Using UPET, the Poisson's ratio, Young's modulus and mean nearest-neighbour distance were calculated at the PET-OMat-S level for 17 crystals that contain cobalt, and the values are summarised in the following table.

| crystal | Poisson's ratio | Young's modulus (GPa) | mean nearest-neighbour distance (Å) |
|---|---|---|---|
| Hf3VCo4 (Im-3m) | 0.318 | 161.69 | 2.688 |
| Co2PtRh (Cmmm) | 0.062 | 219.18 | 2.626 |
| Ti2NbAl3Co2 (Pmm2) | 0.314 | 149.71 | 2.593 |
| FeCoNiPd (Pmmm) | 0.299 | 215.46 | 2.559 |
| Fe2Co3Au3 (P4mm) | 0.355 | 131.50 | 2.553 |
| Co2NiPd2 (R3m) | 0.320 | 198.17 | 2.532 |
| Al3InCo2Ni2 (I4mm) | 0.325 | 160.30 | 2.505 |
| Al3CoNiAg (P3m1) | 0.336 | 130.69 | 2.496 |
| FeCo2Ni (P4/mmm) | 0.295 | 214.12 | 2.493 |
| VCo2 (CdI2 type) | 0.418 | 87.38 | 2.488 |
| Al2CoNi (Pmma) | 0.366 | 132.17 | 2.475 |
| Co2Ni9Pt (P4/mmm) | 0.299 | 238.44 | 2.475 |
| Co2Mo (cubic Laves) | 0.241 | 310.22 | 2.467 |
| Mn4FeCo3 (P4/mmm) | 0.261 | 242.39 | 2.452 |
| MnFe3Co2 (P4/mmm) | 0.306 | 224.64 | 2.450 |
| CoPdGe (P4/nmm) | 0.364 | 127.61 | 2.397 |
| CoNiSi (half-Heusler) | 0.442 | 56.32 | 2.321 |

For the crystals in the table, the mean nearest-neighbour distance and the Poisson's ratio appear to be unrelated. Of the crystals considered, Hf3VCo4 has the largest mean nearest-neighbour distance, at 2.688 Å, whereas CoNiSi, at 2.321 Å, has the smallest.

Not all of the crystals listed need be obtainable in practice. Calculations such as these do not address that question, and some of the structures exist only on paper.